SIESTA 5.4.2 was used to compute the band gap, ionisation energy and electron affinity of 7 films that contain selenium with BLYP. The table collects the results. The crystal structures were relaxed beforehand with a different method, PBE.

| crystal | crystal structure | film | band gap (eV) | ionisation energy (eV) | electron affinity (eV) |
|---|---|---|---|---|---|
| ScSnSe2I(100) | I-4m2 | 6.8 Å | 0.6 | 4.92 | 4.303 |
| Sc2GeTe3Se(010) | Imm2 | 8.8 Å | 0.5 | 4.23 | 3.708 |
| Cd2HgSeS2(11-20) | P3m1 | 4.3 Å | 1.9 | 5.39 | 3.471 |
| Pb4TeSeS2(11-20) | R3m | 11.0 Å | 0.8 | 4.28 | 3.435 |
| CdPbSeS(11-20) | R3m | 10.6 Å | 1.7 | 4.94 | 3.259 |
| Pb6SeS5(110) | P2/m | 3.7 Å | 0.7 | 3.90 | 3.215 |
| MgZn4Se4S(11-20) | R3m | 6.1 Å | 2.4 | 5.48 | 3.104 |

At the top for ionisation energy stands MgZn4Se4S(11-20), with 5.48 eV. At the bottom stands Pb6SeS5(110), with 3.90 eV. As a rule, the ionisation energy goes up with the band gap. It is a tendency, not a law.

Pb4TeSeS2(11-20) and ScSnSe2I(100) go against the trend. The band gap is 0.8 eV for Pb4TeSeS2(11-20) and 0.6 eV for ScSnSe2I(100). But the ionisation energy is 4.28 eV for Pb4TeSeS2(11-20) and 4.92 eV for ScSnSe2I(100), so it is lower for Pb4TeSeS2(11-20). On average, the ionisation energy is 4.37 eV for the 3 crystals that contain lead, and 5.00 eV for the others.